Crystals that contain lutetium: band gap, mean nearest-neighbour distance and maximum zone-centre phonon frequency without LO shift

For 6 crystals that contain lutetium we calculated band gap, mean nearest-neighbour distance and maximum zone-centre phonon frequency without LO shift with PBE, using VASP 6.6.1, and collected the results in the table.

```
crystal       structure  band gap (eV)  mean nearest-neighbour distance (Å)  max. phonon at Γ, no LO shift (cm⁻¹)
Ba2LuNbO6         Fm-3m           2.98                                 2.23                                 769.4
LuInO3             P3m1           1.78                                 2.20                                 509.1
LuAlAu     half-Heusler           0.00                                 2.82                                 193.5
LaLuAl2O6         I-42m           3.91                                 2.00                                 742.0
Lu3InN            Pm-3m           0.00                                 2.53                                 420.5
LuHg          CsCl type           0.00                                 3.17                                  79.8
```

LuHg tops the table in mean nearest-neighbour distance with 3.17 Å, while LaLuAl2O6 comes last with 2.00 Å. In most pairs, the crystal with the larger band gap has the smaller mean nearest-neighbour distance. Ba2LuNbO6 and LuInO3 go against this. The band gap is 2.98 eV for Ba2LuNbO6 and 1.78 eV for LuInO3, while the mean nearest-neighbour distance is 2.23 Å for Ba2LuNbO6 and 2.20 Å for LuInO3, so Ba2LuNbO6 has the larger mean nearest-neighbour distance despite its larger band gap.